Elastic constant C12 and volume per atom of crystals of space group I-4

This table covers 14 crystals of space group I-4. For each, it gives the elastic constant C12 and volume per atom, calculated with PBEsol in the unnamed plane-wave code.

```
crystal     C12 (GPa)  volume per atom (Å³)
AlCu2BSe4        66.8                  18.8
Mg4BeSe5         39.0                  24.0
NbInS4            2.6                  26.3
AlAg2BS4         76.6                  18.1
Cu2SiSnP4        90.9                  19.0
MgCdGe2P4        54.4                  22.0
GaInAg2Te4       40.0                  31.4
ZrHfSiGeO8      191.4                  10.0
LiIn2AgSe4       35.1                  26.5
AlAgSiS4         22.6                  21.4
GaCu2BSe4        65.2                  18.9
In5AsP4          43.3                  25.9
Zn4SiSnO8       106.8                  12.3
AlGaAg2S4        65.7                  20.8
```

Crystals with a higher elastic constant C12 tend to have a smaller volume per atom. An exception is GaInAg2Te4. Its elastic constant C12 of 40.0 GPa is higher than the 22.6 GPa of AlAgSiS4. Its volume per atom of 31.4 Å³ is larger than the 21.4 Å³ of AlAgSiS4. The 4 crystals that contain silicon have a mean elastic constant C12 of 102.9 GPa. The others have a mean of 48.9 GPa.